### Table of Debye temperature and entropy at 298 K for crystals of space group P-4m2

For 15 crystals of space group P-4m2, Debye temperature and entropy at 298 K were calculated with PET-OMAD-S using UPET 0.3.1. The results are given below.

```
crystal     elastic Debye temperature (K)  entropy at 298 K (J/(K·mol of atoms))
GaBN2                               909.5                                  10.20
GaAlN2                              707.7                                  13.74
SiSnC2                              600.5                                  14.78
Si7C                                621.7                                  18.12
YGaN2                               327.5                                  20.96
GaIn3N4                             399.1                                  21.68
Ti2NiPtGe2                          387.5                                  28.64
GaIn3P4                             307.7                                  31.12
Zn2SeS                              304.9                                  32.95
YScNi2Bi2                           296.1                                  36.12
Ge3Sn                               257.5                                  36.79
GaIn3As4                            239.0                                  38.33
In2SbP                              223.9                                  38.66
Cd2SeS                              190.0                                  40.13
Cu2IBr                              183.2                                  44.55
```

A higher entropy at 298 K is mostly accompanied by a lower Debye temperature. Si7C and SiSnC2 deviate from this tendency. Si7C has the higher entropy at 298 K of the two (18.12 J/(K·mol of atoms) against 14.78 J/(K·mol of atoms)), yet its Debye temperature is higher than that of SiSnC2 (621.7 K against 600.5 K).

In the series GaIn3N4 399.1 K, GaIn3P4 307.7 K, GaIn3As4 239.0 K, one element is replaced by the next one down its group at each step, and the Debye temperature falls at every step. The largest value of Debye temperature is found for GaBN2, the smallest for Cu2IBr. The two values are 909.5 K and 183.2 K. The 4 crystals that contain nitrogen have a mean Debye temperature of 586.0 K. The others have a mean of 328.4 K.